Calculated band gap and electron affinity of films with (001) faces that contain oxygen

For 6 films with (001) faces that contain oxygen, band gap and electron affinity were calculated with VASP at the PBE level, and the results are collected below. Before these calculations, all structures were relaxed with r2SCAN.

```
crystal         crystal structure    film  band gap (eV)  electron affinity (eV)
ZrHfO4(001)               P-42_1m   6.4 Å           3.99                    2.29
ZrO2(001)                  P2_1/c   7.8 Å           3.86                    3.24
HfO2(001)                    Pbca  10.1 Å           3.73                    3.50
SiO2(001)                  rutile   8.0 Å           2.65                    4.06
LuVO4(001)                 I4_1/a   8.2 Å           2.57                    4.82
Sc2TaNbO8(001)               Immm  10.3 Å           2.03                    4.94
```

The order by band gap is exactly the order by electron affinity, turned around. The largest electron affinity in the table belongs to Sc2TaNbO8(001), at 4.94 eV, and the smallest to ZrHfO4(001), at 2.29 eV.